## Crystals of space group P3m1 that contain antimony: Poisson's ratio, density and c-axis thermal expansion coefficient at 300 K

Calculations with PET-OMAD-S in UPET gave the Poisson's ratio, density and c-axis thermal expansion coefficient at 300 K shown here. The set covers 6 crystals of space group P3m1 that contain antimony.

```
crystal,Poisson's ratio,density (g/cm³),c-axis thermal expansion coefficient at 300 K (×10⁻⁶/K)
NaLi5Sb2,0.1983,3.00,27.58
AlBSbP,0.2641,4.12,29.76
AlGa2SbP2,0.2752,4.26,-1.58
In2SbP,0.3083,5.34,6.30
In4SbAs3,0.3082,5.61,1.16
Ga2BSb3,0.2777,5.78,3.00
```

In most cases, where the Poisson's ratio is higher, the density is higher. Not all pairs follow the trend. In2SbP has a higher Poisson's ratio than Ga2BSb3 (0.3083 vs. 0.2777). Its density is lower, though: 5.34 g/cm³ vs. 5.78 g/cm³. Of all entries, Ga2BSb3 shows the highest density, 5.78 g/cm³. At the other end is NaLi5Sb2, with 3.00 g/cm³.